**A table of density, effective hole mass, formation energy and mean nearest-neighbour distance for crystals that contain bismuth**

The table lists the density, effective hole mass, formation energy and mean nearest-neighbour distance of 10 crystals that contain bismuth. All values were calculated with PBEsol in VASP 6.6.1.

```
crystal                density (g/cm³)  hole mass (mₑ)  formation energy (eV/atom)  mean nearest-neighbour distance (Å)
Cs2AgBiI4Br2 (I4/mmm)              5.2            0.31                       −1.11                                3.102
Cs2AgBiIBr5 (I4mm)                 5.1            0.33                       −1.22                                3.021
Tl2BiAsCl8 (Immm)                  4.2            0.50                       −0.87                                2.625
Ba4BiPSe (I4mm)                    4.9            0.54                       −1.02                                3.102
TaBiO4 (P-4m2)                    10.3            0.86                       −2.07                                2.132
ScBiO3 (P-3m1)                     7.7            0.93                       −2.30                                2.219
InBiO3 (R32)                       8.4            1.29                       −1.41                                2.225
CuBiO2 (Immm)                      7.8            1.30                       −0.91                                1.912
NbBiO4 (Pmn2_1)                    7.3            1.48                       −2.05                                2.044
La3In4BiO12 (Pm)                   7.6            2.60                       −2.33                                2.199
```

Mean nearest-neighbour distance and density mostly run in opposite directions. A larger mean nearest-neighbour distance usually comes with a lower density. InBiO3 and NbBiO4 go against this trend. The mean nearest-neighbour distance of InBiO3 is larger (2.225 Å against 2.044 Å). Yet its density is higher: 8.4 g/cm³ against 7.3 g/cm³. Another exception involves Cs2AgBiI4Br2 and Tl2BiAsCl8. Cs2AgBiI4Br2 has the larger mean nearest-neighbour distance, with 3.102 Å compared with 2.625 Å for Tl2BiAsCl8. Even so, its density of 5.2 g/cm³ is higher than the 4.2 g/cm³ of Tl2BiAsCl8. For density, TaBiO4 stands at the top with 10.3 g/cm³. Tl2BiAsCl8 stands at the bottom with 4.2 g/cm³.

These calculations do not show whether all of these crystals can be made. Some exist only on paper.